For 7 films with (11-20) faces, the band gap, electron affinity and ionisation energy were calculated at the PBE+D3 level using VASP 6.6.1. The results are collected in the following table. The geometries used here come from an earlier relaxation with LDA.

<table>
<tr><th>crystal</th><th>crystal structure</th><th>film</th><th>band gap (eV)</th><th>electron affinity (eV)</th><th>ionisation energy (eV)</th></tr>
<tr><td>Li3Sb(11-20)</td><td>P6_3/mmc</td><td>4.6 Å</td><td>0.846</td><td>2.57</td><td>3.42</td></tr>
<tr><td>CsICl2(11-20)</td><td>R-3m</td><td>15.0 Å</td><td>2.115</td><td>3.53</td><td>5.64</td></tr>
<tr><td>MgHgSe2(11-20)</td><td>P3m1</td><td>4.3 Å</td><td>2.199</td><td>3.68</td><td>5.88</td></tr>
<tr><td>CdHgSeS(11-20)</td><td>R3m</td><td>6.3 Å</td><td>1.176</td><td>4.30</td><td>5.48</td></tr>
<tr><td>Ge3C(11-20)</td><td>P3m1</td><td>8.9 Å</td><td>0.253</td><td>4.32</td><td>4.58</td></tr>
<tr><td>Hg2TeS(11-20)</td><td>R3m</td><td>8.7 Å</td><td>0.706</td><td>4.35</td><td>5.06</td></tr>
<tr><td>ZnCdO2(11-20)</td><td>R3m</td><td>10.0 Å</td><td>0.706</td><td>4.85</td><td>5.56</td></tr>
</table>

At one end of the ionisation energy range stands MgHgSe2(11-20) with 5.88 eV. At the other end stands Li3Sb(11-20) with 3.42 eV. The ionisation energy and the band gap tend to rise together: where the ionisation energy is higher, the band gap is usually larger too. Compare Hg2TeS(11-20) and Li3Sb(11-20): the ionisation energy is 5.06 eV for Hg2TeS(11-20) and 3.42 eV for Li3Sb(11-20), so Hg2TeS(11-20) has the higher ionisation energy. Its band gap, however, is smaller: 0.706 eV against 0.846 eV. With ionisation energy values of 5.64 eV and 5.56 eV, CsICl2(11-20) and ZnCdO2(11-20) are almost equal in this respect. Their band gaps, 2.115 eV and 0.706 eV, differ clearly.